### Results for crystals that contain indium: mean nearest-neighbour distance, transverse speed of sound and minimum optical phonon frequency

We calculated the mean nearest-neighbour distance, transverse speed of sound and minimum optical phonon frequency of 8 crystals that contain indium with r2SCAN, using the unnamed code, and collect the values below.

| crystal | structure | mean nearest-neighbour distance (Å) | transverse speed of sound (km/s) | min. optical phonon at Γ (cm⁻¹) |
|---|---|---|---|---|
| ScAl2InN4 | P4/mmm | 2.1465 | 5.432 | -48 |
| InAuTe2 | I-42d | 2.7654 | 1.516 | 16 |
| In4Sb3P | P-43m | 2.6974 | 2.083 | 45 |
| Sc2InCuO4 | P-6m2 | 2.0206 | 3.385 | 48 |
| GaInAs2 | R3m | 2.5023 | 2.557 | 52 |
| Mg3ZnIn2 | P-62m | 2.9825 | 1.668 | 69 |
| Y3InN4 | I4/mmm | 2.4062 | 4.209 | 116 |
| AlGa2InO6 | R3 | 1.9314 | 3.942 | 154 |

The transverse speed of sound is highest for ScAl2InN4 at 5.432 km/s and lowest for InAuTe2 at 1.516 km/s. The table shows a tendency for the mean nearest-neighbour distance to drop as the transverse speed of sound rises. An exception appears between ScAl2InN4 (transverse speed of sound 5.432 km/s, mean nearest-neighbour distance 2.1465 Å) and AlGa2InO6 (transverse speed of sound 3.942 km/s, mean nearest-neighbour distance 1.9314 Å). The transverse speed of sound is higher for ScAl2InN4, but its mean nearest-neighbour distance is larger. A negative value in the phonon table marks an imaginary frequency. The structure with that frequency is not stable in this form.